**Computed mean nearest-neighbour distance, formation energy and density across crystals that contain gallium**

This section collects mean nearest-neighbour distance, formation energy and density for 11 crystals that contain gallium. The values are results of MACE-MPA-0+D3(BJ) calculations carried out with MACE. Note on the table: the mean atomic mass follows from the formula and is not an output of the calculations.

| crystal | structure | mean atomic mass (u) | mean nearest-neighbour distance (Å) | formation energy (eV/atom) | density (g/cm³) |
|---|---|---|---|---|---|
| GaInSb2 | P-4m2 | 107 | 2.707 | -0.07 | 5.618 |
| AlGaIn8As10 | Cm | 88 | 2.573 | -0.21 | 5.333 |
| Al4GaAs5 | I-4 | 55 | 2.454 | -0.40 | 4.022 |
| Al2GaInSe6 | P-6m2 | 71 | 2.576 | -0.43 | 4.911 |
| GaInSe2 | P-6m2 | 86 | 2.555 | -0.54 | 5.258 |
| Al3Ga5Se8 | P3m1 | 66 | 2.449 | -0.64 | 4.452 |
| Ga3AlN4 | Cm | 37 | 1.920 | -0.86 | 5.423 |
| MgGa2O4 | Imma | 33 | 1.920 | -2.38 | 5.249 |
| YMgGaO4 | I4mm | 35 | 1.936 | -2.67 | 5.087 |
| Sr2NbGaO6 | Fm-3m | 43 | 2.144 | -2.89 | 5.751 |
| LaGaO3 | Imma | 51 | 2.065 | -2.95 | 7.160 |

The mean nearest-neighbour distance and the mean atomic mass tend to rise together: a larger mean nearest-neighbour distance usually comes with a higher mean atomic mass. Against this trend, Al4GaAs5 has a larger mean nearest-neighbour distance than Al3Ga5Se8 (2.454 Å versus 2.449 Å), and still the mean atomic mass of Al4GaAs5 is lower: 55 u against 66 u.